Crystals that contain antimony: minimum direct gaps

This table covers 10 crystals that contain antimony. Its columns give the minimum direct gaps, computed with HSEsol using VASP 6.6.1. The geometries were fixed in advance. They had been relaxed with r2SCAN+D3(BJ). One column is different. The mean atomic mass comes from the formula, not from the calculations.

| crystal | mean atomic mass (u) | minimum direct gap (eV) |
|---|---|---|
| Sb2S3 (R-3m) | 67.94 | 0.7 |
| InSbS (C2/m) | 89.55 | 1.8 |
| Sc5SbTe7Se2 (P3m1) | 93.18 | 0.6 |
| Sc2Sb2Te3Se3 (Pm) | 95.31 | 0.7 |
| SbAs5Te7Se2 (P3m1) | 103.17 | 0.2 |
| InSbTe2S (R3m) | 104.77 | 0.6 |
| Sb4Te5Se (Cm) | 120.40 | 0.6 |
| Sb4Te5Se (C2/m) | 120.40 | 0.2 |
| Sb4Te5Se (P2/m) | 120.40 | 0.3 |
| BiSb5Te9 (Cm) | 131.08 | 0.4 |

Group the crystals. The 3 that contain sulfur have a mean minimum direct gap of 1.0 eV. The remaining ones have a mean of 0.4 eV. Now compare the minimum direct gap with the mean atomic mass. Crystals whose minimum direct gap is larger mostly have a lower mean atomic mass. This is a tendency, not a strict rule. Not every pair follows this. For Sb4Te5Se (Cm), the minimum direct gap is 0.6 eV, above the 0.2 eV of SbAs5Te7Se2. But the mean atomic mass of Sb4Te5Se (Cm) is 120.40 u, which is higher than the 103.17 u of SbAs5Te7Se2. BiSb5Te9 and Sb4Te5Se (C2/m) are another case. Compare the minimum direct gap first: 0.4 eV for BiSb5Te9 and 0.2 eV for Sb4Te5Se (C2/m). So BiSb5Te9 has the larger minimum direct gap. Now the mean atomic mass: 131.08 u for BiSb5Te9 and 120.40 u for Sb4Te5Se (C2/m). So the mean atomic mass of BiSb5Te9 is higher, which goes against the tendency.